**Calculated Young's modulus, elastic constant C33 and minimum direct gap of crystals of space group P6_3mc**

Calculations with r2SCAN, run in the unnamed plane-wave code, supplied the Young's modulus, elastic constant C33 and minimum direct gap of the 13 crystals of space group P6_3mc collected in the table below. One column stands apart: the mean atomic mass is read off the formula, not obtained from the calculations.

```
crystal    Young's modulus (GPa)  C33 (GPa)  minimum direct gap (eV)  mean atomic mass (u)
AlGaInSb3                     71      110.1                    0.147                    96
CaCdGeP2                      75       91.2                    0.191                    57
ZnHgSe2                       53      102.9                    0.255                   106
Zn2CdO3                       81      217.6                    0.545                    49
Ga2InN3                      218      350.5                    0.941                    49
ZnO                          114      234.3                    1.161                    41
Ga2InP3                      116      178.9                    1.291                    58
AlGaInN3                     229      363.7                    1.330                    42
Zn2CdTe3                      52       92.2                    1.371                   104
AlGaInP3                     113      175.6                    1.462                    51
CdS                           47       94.1                    1.563                    72
MgZn2O3                      122      195.8                    1.882                    34
Zn2CdS3                       71      137.2                    2.040                    57
```

At one end of the range stands AlGaInN3, whose elastic constant C33 of 363.7 GPa is the highest here. At the other end is CaCdGeP2, with 91.2 GPa. There is a general trend linking the two properties. Crystals whose Young's modulus is higher mostly have an elastic constant C33 that is higher too. The comparison between CaCdGeP2 and ZnHgSe2 breaks the pattern. The Young's modulus is 75 GPa for CaCdGeP2 and 53 GPa for ZnHgSe2, but the elastic constant C33 of CaCdGeP2, 91.2 GPa, is lower than the 102.9 GPa found for ZnHgSe2.